Let's start with the table. It has 10 crystals that contain oxygen, and the density, minimum direct gap and mean nearest-neighbour distance for each come from calculations with AM05+U in VASP 6.6.1.

```
crystal,density (g/cm³),minimum direct gap (eV),mean nearest-neighbour distance (Å)
TiO2 (P3_121),2.164,3.70,1.829
SiO2 (P3_121),2.498,6.13,1.619
ZrO2 (P3_121),2.709,4.90,1.957
ZnSiO3 (Amm2),3.689,3.53,1.698
GeO2 (P3_121),4.072,3.20,1.776
SiO2 (P4_2/mnm),4.228,5.41,1.766
ZnSnO3 (Amm2),4.698,0.80,1.964
HfO2 (P3_121),4.787,4.81,1.936
Sr2ZrTiO6 (Amm2),5.139,2.68,2.123
BaSrHfTiO6 (Pmmm),6.833,2.66,2.170
```

Now compare mean nearest-neighbour distance with minimum direct gap: crystals with a larger mean nearest-neighbour distance mostly have a smaller minimum direct gap. If you compare ZrO2 with ZnSiO3, it goes against the trend. ZrO2 has the larger mean nearest-neighbour distance (1.957 Å against 1.698 Å), and still its minimum direct gap (4.90 eV) is larger than that of ZnSiO3 (3.53 eV). Here's a series where only one element changes, moving down its group: TiO2 3.70 eV, ZrO2 4.90 eV, HfO2 4.81 eV. The minimum direct gap goes up at some steps and down at others. If you look at ZrO2 and ZnSnO3, the mean nearest-neighbour distance is close, 1.957 Å versus 1.964 Å, but the minimum direct gap is 4.90 eV versus 0.80 eV, which is a clear difference.